# Mean nearest-neighbour distance and effective electron mass of crystals that contain oxygen

Calculations with r2SCAN in VASP 6.6.1 provide the mean nearest-neighbour distance and effective electron mass of 11 crystals that contain oxygen, which are given in the table below.

| crystal | structure | mean nearest-neighbour distance (Å) | electron mass (mₑ) |
|---|---|---|---|
| HfSi2SnO8 | Immm | 1.838 | 0.371 |
| Zr2Hf4SiGeO16 | P-4m2 | 1.862 | 0.557 |
| Li8TiSnO8 | Amm2 | 1.903 | 0.773 |
| CaWO4 | I4_1/a | 1.906 | 3.373 |
| MgZn3O4 | Cm | 1.968 | 0.247 |
| CdTiO3 | I4/mcm | 2.031 | 0.336 |
| Zn2Ag4Si2S7O | P1 | 2.155 | 0.244 |
| LuYO3 | R-3c | 2.167 | 0.486 |
| LuSc2BiO6 | P4/mmm | 2.168 | 0.454 |
| Sr2ZrHfO6 | P4/mmm | 2.228 | 0.520 |
| Ba4Hf5PbO15 | P4/mmm | 2.246 | 1.009 |

The effective electron mass is largest for CaWO4, at 3.373 mₑ, and smallest for Zn2Ag4Si2S7O, at 0.244 mₑ. No clear connection between the mean nearest-neighbour distance and the effective electron mass can be seen among these crystals.